Computed densities of states near the Fermi level for a set of crystals that contain silver

Table 1 gives calculated values of densities of states near the Fermi level for 11 crystals that contain silver. The calculations used PW91 and were run in SIESTA 5.4.2. Before these calculations, all structures had been relaxed with PBE. The column of mean atomic masses is derived from the formulas, not from the calculations.

| crystal | structure | DOS within 0.2 eV of the Fermi level (states/eV per atom) | mean atomic mass (u) |
|---|---|---|---|
| La2AgAu4Pb | R-3m | 0.40 | 172.60 |
| CuAgAu2Sn2 | Immm | 0.36 | 133.80 |
| Ag3Au | P6_3/mmc | 0.28 | 130.15 |
| In2Ag | I4/mcm | 0.41 | 112.50 |
| In3Ag2 | P-3m1 | 0.40 | 112.04 |
| InCuAgPd | P3m1 | 0.34 | 98.16 |
| NiAg2Ru | R3m | 1.05 | 93.88 |
| Co3Ag | I4/mmm | 1.33 | 71.17 |
| Co2Cu2Ag | R-3m | 0.55 | 70.57 |
| Mn2NiAg | P4/mmm | 0.61 | 69.11 |
| Al3Co2Ag2 | Cm | 0.50 | 59.22 |

In most cases, a higher density of states near the Fermi level goes with a lower mean atomic mass. NiAg2Ru runs against this tendency when compared with Al3Co2Ag2. Its density of states near the Fermi level is higher, with 1.05 states/eV per atom as opposed to 0.50 states/eV per atom. Its mean atomic mass, however, is higher, with 93.88 u as opposed to 59.22 u.